## Minimum direct gaps of crystals of space group R-3

The following table holds calculated values. It gives the minimum direct gaps for 14 crystals of space group R-3. The calculations used mBJ in VASP. The geometries come from an earlier relaxation with PBE, a separate method. The mean atomic mass is not a result of the calculations. It follows from the formula of each crystal.

| crystal | minimum direct gap (eV) | mean atomic mass (u) |
|---|---|---|
| ZnSiO3 | 5.8 | 28.3 |
| GePbB2O6 | 5.6 | 39.7 |
| LiNbO3 | 4.7 | 29.6 |
| ZnGeO3 | 4.2 | 37.2 |
| CdTiO3 | 4.2 | 41.7 |
| Li16Sb2N8O | 3.7 | 17.9 |
| TlSbO3 | 3.3 | 74.8 |
| Na2TaNbO6 | 3.3 | 41.6 |
| ZnSnO3 | 3.1 | 46.4 |
| CdSnO3 | 2.9 | 55.8 |
| Tl6SeO6 | 2.2 | 107.8 |
| TaNbAg2O6 | 1.8 | 58.6 |
| MnSnO3 | 1.7 | 44.3 |
| AgSbO3 | 1.4 | 55.5 |

Among these crystals, the minimum direct gap is largest for ZnSiO3 (5.8 eV). It is smallest for AgSbO3 (1.4 eV). Where the mean atomic mass is higher, the minimum direct gap is usually smaller. TlSbO3 and MnSnO3 go against this tendency. The mean atomic mass of TlSbO3 is higher, at 74.8 u against 44.3 u. Yet its minimum direct gap is larger, at 3.3 eV against 1.7 eV. Consider the 3 crystals that contain zinc. Their minimum direct gap has a mean of 4.4 eV. The other crystals have a mean minimum direct gap of 3.2 eV.